### Comparing surface energy, ionisation energy, band gap and electron affinity across films that contain phosphorus

Below are 10 films that contain phosphorus. Their surface energy, ionisation energy, band gap and electron affinity come from calculations with PBE in CP2K.

| crystal | crystal structure | film | surface energy (J/m²) | ionisation energy (eV) | band gap (eV) | electron affinity (eV) |
|---|---|---|---|---|---|---|
| Al3Sb2P(100) | I-4m2 | 4.2 Å | 0.5 | 5.147 | 1.2 | 3.96 |
| Al2In3As4P(010) | Cm | 6.3 Å | 0.6 | 5.107 | 0.6 | 4.53 |
| Al3PN2(110) | Cmc2_1 | 10.1 Å | 1.3 | 5.817 | 2.3 | 3.52 |
| Al2AsP(11-20) | R3m | 3.9 Å | 0.6 | 6.042 | 2.2 | 3.86 |
| In2SbP(11-20) | P3m1 | 4.4 Å | 0.3 | 5.320 | 1.7 | 3.65 |
| Al5As4P(11-20) | R3m | 6.0 Å | 0.8 | 5.467 | 0.3 | 5.15 |
| Ga2InAs2P(11-20) | P3m1 | 8.2 Å | 0.5 | 4.958 | 1.2 | 3.79 |
| Ga5As2P3(11-20) | R3m | 5.9 Å | 0.7 | 5.316 | 0.5 | 4.86 |
| Ga2AsP(11-20) | R3m | 8.0 Å | 0.6 | 5.163 | 1.2 | 3.97 |
| GaAlP2(11-20) | R3m | 3.9 Å | 0.6 | 5.905 | 2.1 | 3.81 |

There is a trend in the table. Crystals with a larger electron affinity tend to have a smaller band gap. The trend does not hold for Al2AsP(11-20) and In2SbP(11-20). Al2AsP(11-20) has an electron affinity of 3.86 eV and In2SbP(11-20) one of 3.65 eV. Still, the band gap of Al2AsP(11-20) is larger: 2.2 eV against 1.7 eV. The electron affinity is largest for Al5As4P(11-20), at 5.15 eV. It is smallest for Al3PN2(110), at 3.52 eV. Compare Ga2InAs2P(11-20) and GaAlP2(11-20). Their electron affinity is nearly equal, at 3.79 eV and 3.81 eV. Their band gap differs clearly, at 1.2 eV and 2.1 eV. We split the table into two groups. The 6 crystals that contain arsenic have a mean electron affinity of 4.36 eV. The others average 3.73 eV.